FLEUR MaX-R8.1 calculations with PBE give the net spin moment per atom and density of states near the Fermi level listed here for 8 films that contain nickel. The crystal structures were relaxed beforehand with PBEsol.

```
crystal            crystal structure                     film  net moment per atom (μB)  DOS within 0.2 eV of the Fermi level (states/eV per atom)
Al2CoNiCu2(10-10)                  –   7 Å, Co at the surface                      0.19                                                       0.82
Ni2Cu(001)                         –  10 Å, Cu at the surface                      0.33                                                       1.20
Mn2Ni3Pd3(111)                     –   8 Å, Pd at the surface                      1.16                                                       1.07
MnNi2Sb(110)                 Heusler                    4.2 Å                      1.19                                                       0.75
Fe2Ni3(111)                        –  10 Å, Fe at the surface                      1.37                                                       1.34
Mn2Co3Ni3(111)                     –   8 Å, Co at the surface                      1.63                                                       1.24
MnFe2Ni3(110)                      –  10 Å, Mn at the surface                      1.82                                                       0.80
Fe3Ni2(10-11)                   R-3m                    9.9 Å                      1.88                                                       1.17
```

Density of states near the Fermi level ranges from 0.75 states/eV per atom for MnNi2Sb(110) to 1.34 states/eV per atom for Fe2Ni3(111). In this table the density of states near the Fermi level and the net spin moment per atom show no clear relation.